## Crystals that contain iron: density and mean nearest-neighbour distance

The density and mean nearest-neighbour distance given here for 10 crystals that contain iron are computed values. They come from MS2 calculations carried out with VASP 6.6.1. The mean atomic mass is not a calculated result. It follows directly from the chemical formula.

\begin{tabular}{lrrr}
\hline
crystal & mean atomic mass (u) & density (g/cm³) & mean nearest-neighbour distance (Å) \\
\hline
FeSi (P2\_13) & 42 & 6.54 & 2.2595 \\
LaFe4P12 (Im-3) & 43 & 5.17 & 2.2943 \\
BaFeO3 (cubic perovskite) & 48 & 6.69 & 2.1177 \\
V6FeAu (Pm-3) & 70 & 8.82 & 2.3712 \\
Fe5Co3NiPt (P4mm) & 71 & 10.11 & 2.4520 \\
Zr2Fe (I4/mcm) & 79 & 7.18 & 2.6869 \\
BaFe2As2 (I4/mmm) & 80 & 6.97 & 2.5027 \\
FePd (R-3m) & 81 & 10.01 & 2.6483 \\
FeMo2 (P-3m1) & 83 & 9.70 & 2.5935 \\
FePb (P2\_13) & 132 & 11.68 & 2.7019 \\
\hline
\end{tabular}

The density of FePb is the highest in this set, at 11.68 g/cm³. At the other end, LaFe4P12 has a density of 5.17 g/cm³. Crystals with a higher mean atomic mass tend to have a higher density. The trend is not strict. An example against the trend is BaFe2As2. Its mean atomic mass of 80 u exceeds the 70 u of V6FeAu. Its density of 6.97 g/cm³ is nonetheless lower than that of V6FeAu, which is 8.82 g/cm³. The volume per atom is 19.017 Å³ in BaFe2As2 and 13.145 Å³ in V6FeAu. This explains why BaFe2As2 is the less dense of the two despite its heavier atoms. Density is the ratio of mean atomic mass to volume per atom, and the volume term dominates here. BaFe2As2 and FePd have nearly the same mean atomic mass, at 80 u and 81 u. Their densities differ clearly, at 6.97 g/cm³ and 10.01 g/cm³.